Calculations with PBE, performed in Quantum ESPRESSO 7.5, provide the band gap, mean nearest-neighbour distance and electron affinity of the 9 films that contain nitrogen gathered in the following table.

| crystal | crystal structure | film | band gap (eV) | mean nearest-neighbour distance (Å) | electron affinity (eV) |
|---|---|---|---|---|---|
| InN(11-20) | wurtzite | 9.0 Å | 0.383 | 2.13 | 5.0 |
| AlIn2N3(100) | Cmc2_1 | 5.1 Å | 0.312 | 1.98 | 4.5 |
| InAlN2(11-20) | P3m1 | 5.0 Å | 0.666 | 1.91 | 4.4 |
| In2B2P3N(11-20) | – | 7 Å, N at the surface | 0.806 | 1.91 | 3.8 |
| SrSnN2(100) | P4/nmm | 4.0 Å | 0.452 | 2.15 | 3.0 |
| AlN(110) | zinc blende | 14.0 Å | 2.648 | 1.87 | 3.0 |
| Sc2AlN3(010) | Immm | 4.5 Å | 1.125 | 2.09 | 2.6 |
| BN(10-10) | wurtzite | 15.5 Å | 3.853 | 1.53 | 2.6 |
| ScAlN2(11-20) | P3m1 | 5.0 Å | 1.692 | 1.90 | 2.6 |

- Among these crystals, BN(10-10) has the largest band gap, at 3.853 eV, while AlIn2N3(100) has the smallest, at 0.312 eV.
- A larger band gap generally goes along with a smaller electron affinity in this set.
- Among the departures from this tendency is AlN(110). Its band gap of 2.648 eV exceeds the 1.125 eV of Sc2AlN3(010), whereas its electron affinity (3.0 eV) is larger than the 2.6 eV found for Sc2AlN3(010).
- If we separate the 4 crystals that contain indium from the rest, their mean band gap is 0.542 eV, against 1.954 eV for the others.